### Calculated minimum direct gap and ionisation energy of films that contain silicon

In the following table I have gathered the minimum direct gap and ionisation energy of 10 films that contain silicon, which were obtained from RPBE calculations carried out in GPAW 26.7.0. Before these calculations, the structures of the crystals had been relaxed with a different method, PBEsol.

```
crystal,crystal structure,film,minimum direct gap (eV),ionisation energy (eV)
SiO2(0001),P3_221,9.1 Å,3.955,8.02
SiC(10-10),wurtzite,"13.3 Å, H-capped",2.990,4.89
Si3Sn(010),Fmm2,"4.8 Å, H-capped",2.061,4.86
SnGeSiC(11-20),P3m1,3.7 Å,0.814,4.69
SiC2(11-20),P-3m1,4.4 Å,0.187,4.65
TaSi3C4(11-20),P3m1,6.3 Å,0.544,4.42
Si5Ge2C3(100),C2,11.4 Å,0.459,4.35
TiSiC2(11-20),P3m1,8.1 Å,1.056,4.18
Mg2Si(110),antifluorite,11.2 Å,0.524,3.88
NaAlSi(100),P4/nmm,4.1 Å,0.424,3.13
```

At 8.02 eV, the ionisation energy of SiO2(0001) is the highest in the table, whereas NaAlSi(100) has the lowest ionisation energy, with 3.13 eV. There is a tendency in the table for a higher ionisation energy to go together with a larger minimum direct gap, even if not every crystal fits it. One exception can be seen when comparing SiC2(11-20) with TiSiC2(11-20). Although SiC2(11-20) has the higher ionisation energy (4.65 eV against 4.18 eV), its minimum direct gap of 0.187 eV is smaller than that of TiSiC2(11-20), which is 1.056 eV.